**Results for crystals that contain niobium: minimum direct gaps**

The values in this table were calculated, not taken from elsewhere: minimum direct gaps for 9 crystals that contain niobium, from PBE runs in FLEUR MaX-R8.1. The structures were not relaxed in these runs, as that had already been done with PBEsol. Unlike the other columns, the mean atomic mass came from the formula alone.

| crystal | structure | minimum direct gap (eV) | mean atomic mass (u) |
|---|---|---|---|
| LiNbO3 | C2/m | 3.763 | 29.6 |
| YNbSi2O8 | I-4 | 2.849 | 30.5 |
| Ba2ScNbO6 | Fm-3m | 2.816 | 50.9 |
| NbInO4 | I-4m2 | 2.455 | 45.3 |
| Ba2SrZr2Nb2O12 | R-3m | 2.228 | 48.6 |
| NbCu3S4 | P-43m | 2.113 | 51.5 |
| NbNO | I4_1md | 1.486 | 41.0 |
| NbCu3Te4 | P-43m | 1.388 | 99.2 |
| NbInC2 | P6_3mc | 1.284 | 57.9 |

In terms of minimum direct gap, LiNbO3 was at the top with 3.763 eV and NbInC2 at the bottom with 1.284 eV. Crystals with a larger minimum direct gap mostly had a lower mean atomic mass. This did not hold for Ba2ScNbO6 compared with NbNO. With a larger minimum direct gap of 2.816 eV against 1.486 eV, Ba2ScNbO6 still had a higher mean atomic mass, 50.9 u against 41.0 u. Whether all of these crystals can be made was not something the calculations could show, and a few exist only on paper.